### Change in volume per atom, distance to the site's neighbours and substitution energy of tungsten-doped crystals

Here we have 10 tungsten-doped crystals, and for each one the change in volume per atom, distance to the site's neighbours and substitution energy were calculated with MACE-MPA-0, using MACE.

| crystal | crystal structure | defect | change in volume (%) | mean distance to neighbours (Å) | substitution energy (eV) |
|---|---|---|---|---|---|
| Ta2NbN3 | P-62m | W-doped, cell of 36 atoms | -0.70 | 2.161 | 1.8 |
| ZrNbC2 | R-3m | W-doped, cell of 28 atoms | -0.86 | 2.227 | 1.1 |
| Hf3C2N | I4/mmm | W-doped, cell of 30 atoms | -0.87 | 2.265 | 3.4 |
| CdS | wurtzite | W-doped, cell of 36 atoms | -0.76 | 2.304 | 3.4 |
| ZnS | P6_3mc | W-doped, cell of 32 atoms | -0.13 | 2.329 | 4.1 |
| TaNbP2 | Imm2 | W-doped, cell of 36 atoms | -0.57 | 2.490 | 0.9 |
| HfV2 | cubic Laves | W-doped, cell of 24 atoms | 1.09 | 2.604 | -0.4 |
| Pd | fcc | W-doped, cell of 27 atoms | -0.69 | 2.746 | -1.1 |
| TiAl | WC type | W-doped, cell of 36 atoms | -0.46 | 2.827 | 0.3 |
| Ta | bcc | W-doped, cell of 32 atoms | -0.46 | 2.834 | -0.2 |

Of all the crystals here, the change in volume per atom is largest for W-doped HfV2 (1.09 %) and smallest for W-doped Hf3C2N (-0.87 %). There is a tendency here: where the change in volume per atom is larger, the distance to the site's neighbours is usually larger too. Compare W-doped ZnS with W-doped Pd. The change in volume per atom is larger for W-doped ZnS (-0.13 % against -0.69 %), but the distance to the site's neighbours of W-doped ZnS is smaller (2.329 Å against 2.746 Å).

All the defects are neutral, with energies taken for atoms exchanged with the pure elements.